# Volume per atom and density of crystals that contain bromine

This table contains 12 crystals that contain bromine. Their volume per atom and density were computed with rev-vdW-DF2 in Quantum ESPRESSO. The mean atomic mass is not a result of the calculations but follows from the chemical formula.

```
crystal     structure  volume per atom (Å³)  density (g/cm³)  mean atomic mass (u)
Al2PBr          P-6m2                25.870              2.6                 41.21
BeBr2            Ibam                26.424              3.5                 56.27
GeSnBr2O2        P4mm                18.593              5.7                 63.86
GaInBr2Cl2       C2/m                27.073              4.2                 69.21
Ga2AsBr           R3m                28.282              4.3                 73.57
PdBrCl             Cc                25.374              4.8                 73.92
NbBr4            C2/m                28.924              4.7                 82.50
In2PBr          P-6m2                36.076              3.9                 85.13
SrSnBr4        P4/nmm                31.340              4.6                 87.66
SnBr4          P2_1/c                36.434              4.0                 87.67
HfBr4            P2/c                32.233              5.1                 99.62
PbIBr             R3m                39.118              5.9                138.00
```

The largest volume per atom in the table is found for PbIBr (39.118 Å³), the smallest for GeSnBr2O2 (18.593 Å³). A general tendency is observed for the mean atomic mass and the volume per atom to rise together. The tendency is not followed by GeSnBr2O2 and Al2PBr. Although the mean atomic mass of GeSnBr2O2 is higher (63.86 u against 41.21 u), its volume per atom is smaller than that of Al2PBr (18.593 Å³ against 25.870 Å³). Likewise, PdBrCl is found to have a higher mean atomic mass than BeBr2, 73.92 u as opposed to 56.27 u, while its volume per atom is nevertheless smaller, with 25.374 Å³ for PdBrCl and 26.424 Å³ for BeBr2.